### Elastic constant C12, transverse speed of sound and Young's modulus for crystals of space group P-3m1

The table lists the elastic constant C12, transverse speed of sound and Young's modulus of 10 crystals of space group P-3m1. All values were calculated with PET-OMat-S in UPET.

```
crystal,C12 (GPa),transverse speed of sound (km/s),Young's modulus (GPa)
Mg3Bi2,37.7,1.48,33.56
Mg3Sb2,38.2,1.91,38.99
Hg2PdPt3Te6,43.5,1.39,51.91
InPdSn2,50.6,1.28,34.67
CuAgSn2,54.8,1.49,47.46
CoPt2Si6,113.1,2.09,92.53
ZrTa5C6,162.2,3.77,454.72
Zr2TaN3,175.6,3.45,300.73
CrWMo2N4,199.8,4.34,484.88
Co2NiRu3,222.2,2.01,122.16
```

Top of the range in elastic constant C12: Co2NiRu3, 222.2 GPa. Bottom: Mg3Bi2, 37.7 GPa. In most cases, where the elastic constant C12 is higher, the Young's modulus is higher. Compare Co2NiRu3 and ZrTa5C6. Co2NiRu3 has the higher elastic constant C12, 222.2 GPa against 162.2 GPa. Its Young's modulus, 122.16 GPa, is still lower than the 454.72 GPa of ZrTa5C6.